## Crystals of four elements: band gaps

The band gaps given here for 14 crystals of four elements are computed values. They come from PW91 calculations carried out with ABINIT 10.8.3. All calculations start from structures that PBE had already relaxed. Unlike the other columns, the mean atomic mass is not computed. It is fixed by the composition.

| crystal | structure | band gap (eV) | mean atomic mass (u) |
|---|---|---|---|
| ZnCdHgTe3 | P3m1 | 0.00 | 126.86 |
| ZnCdHgSe3 | P3m1 | 0.00 | 102.55 |
| Cd3TeSeS | Imm2 | 0.40 | 95.98 |
| AgHgAsS3 | Cc | 1.18 | 79.93 |
| ZnCdHgS3 | P3m1 | 0.44 | 79.09 |
| ZrHfNbN3 | Imm2 | 0.00 | 67.44 |
| TiTaCN | P3m1 | 0.00 | 63.71 |
| Ti4P2IBr | P-6m2 | 0.00 | 57.53 |
| Ba2ZrTiO6 | Fm-3m | 2.32 | 50.97 |
| BaSc2HfO6 | P4/mmm | 1.58 | 50.17 |
| Sr2TiSnO6 | P4/mmm | 1.92 | 43.78 |
| CaSc2HfO6 | P4/mmm | 1.70 | 40.45 |
| SiGeSn2O8 | Immm | 1.11 | 38.84 |
| CaNbAsO6 | P312 | 2.29 | 33.77 |

Crystals with a larger band gap tend to have a lower mean atomic mass. The trend is not strict. An example against the trend is AgHgAsS3. Its band gap of 1.18 eV exceeds the 0.00 eV of Ti4P2IBr. Its mean atomic mass of 79.93 u is nonetheless higher than that of Ti4P2IBr, which is 57.53 u. The tendency also fails for Ba2ZrTiO6 compared with SiGeSn2O8. The band gap is 2.32 eV for Ba2ZrTiO6 and 1.11 eV for SiGeSn2O8, so Ba2ZrTiO6 has the larger band gap. The mean atomic mass is 50.97 u for Ba2ZrTiO6 and 38.84 u for SiGeSn2O8, so that of Ba2ZrTiO6 is higher. Of the crystals listed, 6 contain oxygen. These have a mean band gap of 1.82 eV, compared with 0.25 eV for the remainder. The calculations do not establish that each crystal can be made. Some of the crystals exist only on paper.